# Crystals of space group P-43m: mean nearest-neighbour distance, band gap and formation energy

We calculated the mean nearest-neighbour distance, band gap and formation energy of 13 crystals of space group P-43m with r2SCAN in the unnamed code, and the results are listed below.

| crystal | mean nearest-neighbour distance (Å) | band gap (eV) | formation energy (eV/atom) |
|---|---|---|---|
| SiGe4Pb3 | 2.5646 | 0.000 | 0.2241 |
| Nb4GeC3 | 2.1602 | 0.000 | 0.0310 |
| BeCu3Te4 | 2.4629 | 0.000 | -0.1438 |
| Mg3As2P4 | 2.5225 | 0.000 | -0.1573 |
| Ga3In5Ir4 | 2.6602 | 0.000 | -0.2782 |
| In4SbP3 | 2.6098 | 0.343 | -0.2979 |
| Pt4Si3Ge5 | 2.5471 | 0.000 | -0.3053 |
| Mg3Cd3As4 | 2.6912 | 0.396 | -0.3271 |
| HgPb3Se4 | 2.8037 | 0.000 | -0.3593 |
| HgPb3S4 | 2.6930 | 0.248 | -0.3604 |
| Y4Sb2Te3 | 3.0210 | 0.161 | -0.9769 |
| Y4As2Te3 | 2.9339 | 0.285 | -1.0670 |
| K5Li3O4 | 2.5485 | 2.557 | -1.1341 |

- Looking down the mean nearest-neighbour distance column, the largest value belongs to Y4Sb2Te3 (3.0210 Å) and the smallest to Nb4GeC3 (2.1602 Å).
- A larger mean nearest-neighbour distance mostly goes with a lower formation energy in this table, although the trend is not strict.
- Mg3Cd3As4 goes against this: its mean nearest-neighbour distance is larger than that of K5Li3O4 (2.6912 Å against 2.5485 Å), yet its formation energy is higher (-0.3271 eV/atom against -1.1341 eV/atom).
- Mg3As2P4 and K5Li3O4 are almost twins in mean nearest-neighbour distance (2.5225 Å and 2.5485 Å) but not in formation energy, where they reach -0.1573 eV/atom and -1.1341 eV/atom.